Here are 17 crystals of space group R3m. The columns show densities of states near the Fermi level. These are calculated values. The method is PBE, and the program is FLEUR. The geometries were not relaxed in this step. They had been relaxed with PBEsol before. One column is not computed: the mean atomic mass. It is taken from the formula.

```
crystal	DOS within 0.2 eV of the Fermi level (states/eV per atom)	mean atomic mass (u)
Ti3V2CN4	0.490	31.35
Li4ZnAg2Ge	0.256	47.69
ZrNbMoC2	0.298	60.82
Co3Ni3Pt	1.231	78.28
Al2NiCu4Ag	0.308	59.34
Li4HgRh2Pb	0.353	80.17
Zn3Pt3Ge2	0.388	115.83
TiTaVC2	0.413	60.76
V2NiPtSi2	0.913	68.64
TiTaAl3Ni3	0.320	60.73
Cu2Ag3PdSn2	0.293	99.32
HfTa2WC4	0.301	96.53
Hg2TeS	0.072	140.21
TaVWC2	0.603	87.95
Zn2AuPtGe2	0.348	111.34
Cu2Ag3AuSn2	0.245	110.64
V2Ga2CoRe3	0.625	107.36
```

The top value of the density of states near the Fermi level belongs to Co3Ni3Pt: 1.231 states/eV per atom. The bottom value belongs to Hg2TeS: 0.072 states/eV per atom. There is no clear trend between the density of states near the Fermi level and the mean atomic mass. High and low values are mixed. Group the crystals by whether they contain platinum. The 4 that do average 0.720 states/eV per atom in density of states near the Fermi level. The others average 0.352 states/eV per atom.